**Crystals of space group P4/mmm: elastic constant C33, mean nearest-neighbour distance, Young's modulus and elastic constant C13**

We begin with a table of 11 crystals of space group P4/mmm and their elastic constant C33, mean nearest-neighbour distance, Young's modulus and elastic constant C13. The values come from calculations with SevenNet-l3i5, carried out in SevenNet.

```
crystal,C33 (GPa),mean nearest-neighbour distance (Å),Young's modulus (GPa),C13 (GPa)
KNaTa2O6,423,2.16,267,73.2
La2AlFeO6,234,2.07,209,50.5
Sr2MnAlO6,216,2.08,186,93.9
TiGe2SnO6,299,2.12,186,117.9
Fe6CoPt,276,2.49,161,217.1
CaNb2PbO6,315,2.20,160,79.7
Al4Co15,174,2.47,139,143.1
TiInP2,166,2.62,105,55.7
Fe3Pt2,68,2.61,97,50.1
Al8CoNi3,141,2.44,76,88.8
Ga2Ir,271,2.59,75,104.8
```

Crystals with a higher Young's modulus tend to have a smaller mean nearest-neighbour distance. An exception is KNaTa2O6. Its Young's modulus (267 GPa) is higher than that of Sr2MnAlO6 (186 GPa), while its mean nearest-neighbour distance (2.16 Å) is larger than that of Sr2MnAlO6 (2.08 Å). The Young's modulus of KNaTa2O6, 267 GPa, is the highest in the table, while that of Ga2Ir, 75 GPa, is the lowest. The 5 crystals that contain oxygen have a mean Young's modulus of 202 GPa, while the others average 109 GPa.